Results for elemental crystals: density and volume per atom

We look at 13 elemental crystals in this table. The density and volume per atom were calculated with r2SCAN, using VASP 6.6.1.

| crystal | density (g/cm³) | volume per atom (Å³) |
|---|---|---|
| B (Cmce) | 2.81 | 6.4 |
| B (diamond) | 2.16 | 8.3 |
| Cr (P6_3/mmc) | 7.27 | 11.9 |
| Cr (Pm-3m) | 6.90 | 12.5 |
| Rh (I4/mmm) | 12.37 | 13.8 |
| H (Cmce) | 0.12 | 13.9 |
| Ag (I4/mmm) | 10.24 | 17.5 |
| Si (Cmm2) | 2.31 | 20.2 |
| Au (Pm-3m) | 16.15 | 20.2 |
| Se (hcp) | 5.95 | 22.0 |
| Hf (Fmmm) | 12.25 | 24.2 |
| Te (P2_12_12) | 6.06 | 34.9 |
| Sr (I4_1/amd) | 2.62 | 55.5 |

The density and the volume per atom do not follow each other in any clear way in this set. A useful rule: density equals mean atomic mass over volume per atom. If the mass is in u and the volume in Å³, the factor 1.6605 turns the ratio into g/cm³. Sr has the largest volume per atom in the table, at 55.5 Å³. B (Cmce) has the smallest volume per atom, at 6.4 Å³.